**Films that contain copper and their surface energy and mean nearest-neighbour distance**

We calculated the surface energy and mean nearest-neighbour distance of 12 films that contain copper with PET-OMat-S, using UPET. The results are given in the table.

```
crystal          crystal structure   film  surface energy (J/m²)  mean nearest-neighbour distance (Å)
GaCuS2(11-20)                 P3m1  3.7 Å                   0.20                                 2.22
AlCoCu(110)           half-Heusler  3.9 Å                   1.23                                 2.37
CuSe2(100)                    Pnnm  7.4 Å                   0.41                                 2.38
NiCu(11-20)                WC type  7.4 Å                   2.10                                 2.41
Fe2CoCu(110)                  Pmmm  8.3 Å                   1.97                                 2.45
CoCu4(100)                    C2/m  3.7 Å                   1.78                                 2.48
NiCuSb2(11-20)               P-3m1  4.0 Å                   0.73                                 2.49
TiAl2Cu(100)                  Imm2  5.5 Å                   1.31                                 2.56
AlCu3Pt4(100)               I4/mmm  9.9 Å                   1.73                                 2.60
InCuAgPd(11-20)               P3m1  7.6 Å                   0.61                                 2.62
InCuTe2(110)                 I-42d  8.7 Å                   0.28                                 2.62
Th2Cu(101)                  I4/mcm  6.7 Å                   1.06                                 2.86
```

The mean nearest-neighbour distance ranges from 2.22 Å for GaCuS2(11-20) to 2.86 Å for Th2Cu(101). The surface energy shows no clear trend with the mean nearest-neighbour distance.